Listed below are 10 crystals that contain fluorine with their band gaps, as obtained from PBEsol calculations in FLEUR. Structures: relaxed with r2SCAN prior to the calculations reported here. Mean atomic masses are taken from the formulas, not from the calculations.

| crystal | structure | mean atomic mass (u) | band gap (eV) |
|---|---|---|---|
| Sc2In2As3F3 | C2 | 60 | 0.258 |
| LiF | rock salt | 13 | 9.224 |
| SnSF2 | P4/mmm | 47 | 0.000 |
| TiSnF6 | Fm-3m | 35 | 2.630 |
| CaF2 | Pnnm | 26 | 6.778 |
| Y2PF3 | Cmmm | 44 | 0.880 |
| K3InF6 | Fm-3m | 35 | 5.269 |
| Ca3PbF8 | Pm-3m | 40 | 4.949 |
| HgF2 | fluorite | 80 | 0.786 |
| BiF3 | ReO3 type | 66 | 2.985 |

Of all entries, LiF has the largest band gap, 9.224 eV, and SnSF2 the smallest band gap, 0.000 eV. The table shows a tendency for the band gap to be smaller in crystals whose mean atomic mass is higher. Against the trend, HgF2, although its mean atomic mass (80 u) is higher than that of SnSF2 (47 u), has a band gap of 0.786 eV, which is larger than the 0.000 eV of SnSF2.